We calculated the mean nearest-neighbour distance and formation energy of 10 crystals of four elements with PBE, using VASP. The results are collected in the table.

```
crystal      structure  mean nearest-neighbour distance (Å)  formation energy (eV/atom)
ZrTiCo2O6           R3                               1.9853                     -2.1592
YSc2In2N5         Cmcm                               2.2970                     -0.9202
YSc3BN5            R3m                               2.1952                     -1.0754
Y2Si3As4O3     P-42_1m                               2.0661                     -1.3611
Sc2GaInN4           C2                               2.2161                     -0.8115
AlIn3As2P2         R3m                               2.5290                     -0.2956
Ba3Ti2SnO9        Amm2                               2.1517                     -2.7794
Si8Ge6SnPb5         Pm                               2.5344                      0.2852
Hf2TiNbN4       Pmn2_1                               2.1961                     -1.5342
Ba2YInTe5       Cmc2_1                               3.0423                     -1.3219
```

The mean nearest-neighbour distance ranges from 1.9853 Å for ZrTiCo2O6 to 3.0423 Å for Ba2YInTe5. There is a tendency for the mean nearest-neighbour distance to be larger when the formation energy is higher. Compare Sc2GaInN4 with Ba2YInTe5. The formation energy of Sc2GaInN4 is higher (-0.8115 eV/atom against -1.3219 eV/atom), while its mean nearest-neighbour distance is smaller (2.2161 Å against 3.0423 Å), contrary to the tendency.